## Computed maximum atomic spin moment and gap between filled and empty levels for point defects in crystals that contain silicon

For 9 point defects in crystals that contain silicon, the maximum atomic spin moment and gap between filled and empty levels given in the table were obtained from PBEsol calculations performed with VASP. All calculations were carried out on structures that had been relaxed beforehand using PBE.

\begin{tabular}{lrrrr}
\hline
crystal & crystal structure & defect & max. spin moment of an atom (μB) & gap between filled and empty levels (eV) \\
\hline
SnSiO4 & C222\_1 & P-doped, cell of 24 atoms & 0.37 & 1.13 \\
Si3GeO8 & Cmmm & 12.5\% N & 0.55 & 0.52 \\
Zr2SiGeO8 & I-4 & Ta-doped, cell of 24 atoms & 0.67 & 0.22 \\
Si5GeN8 & I-4 & O-doped, cell of 28 atoms & 0.32 & 0.06 \\
MgSiO3 & R32 & Mg vacancy, cell of 39 atoms & 0.30 & 0.05 \\
TiSiO4 & P-6m2 & Si vacancy, cell of 35 atoms & 0.81 & 0.00 \\
Hf2SiGeO8 & I-4 & Hf vacancy (site 1 of 2), cell of 23 atoms & 0.62 & 0.00 \\
YScSi2O7 & C2 & Ga-doped, cell of 33 atoms & 0.30 & 0.00 \\
Si3Ge3N8 & R3 & N vacancy (next to 3 Si), cell of 27 atoms & 0.09 & 0.00 \\
\hline
\end{tabular}

The maximum atomic spin moment does not follow the gap between filled and empty levels in any evident way across this set.